# Table of substitution energy and maximum gap near the Fermi level for point defects in crystals that contain antimony

The table below lists the substitution energy and maximum gap near the Fermi level of 11 point defects in crystals that contain antimony, calculated with PBEsol in GPAW.

\begin{tabular}{lrrrr}
\hline
crystal & crystal structure & defect & substitution energy (eV) & max. gap near the Fermi level (eV) \\
\hline
Al3SbAs2 & P3m1 & Si-doped, cell of 24 atoms & 0.786 & 0.4 \\
LuNiSb & half-Heusler & Zr-doped, cell of 24 atoms & 0.439 & 0.3 \\
AlGaSbAs & R3m & Si-doped, cell of 28 atoms & 1.313 & 0.4 \\
Li3SbS3 & R-3 & Pb-doped, cell of 28 atoms & 0.331 & 1.9 \\
Al2SbAs & R3m & Zn-doped, cell of 32 atoms & 0.642 & 0.8 \\
Na9Sb2P & Immm & S-doped, cell of 24 atoms & -0.408 & 0.2 \\
Ca3SbN & Pm-3m & As-doped, cell of 35 atoms & 0.135 & 0.4 \\
BiSbTe3 & – & Pb-doped, sheet, cell of 20 atoms & 0.350 & 0.8 \\
InAlSb2 & P-4m2 & Si-doped, −2.25\% biaxial strain in the (001) plane, cell of 32 atoms & 1.172 & 0.2 \\
Na3SbO3 & I-43m & N-doped, cell of 28 atoms & 4.969 & 2.1 \\
K3SbSe4 & R3c & S-doped, cell of 32 atoms & -0.135 & 1.4 \\
\hline
\end{tabular}

No clear connection between the substitution energy and the maximum gap near the Fermi level can be seen among these crystals.

All defects here are neutral. Their energies refer to atoms exchanged with the pure elements.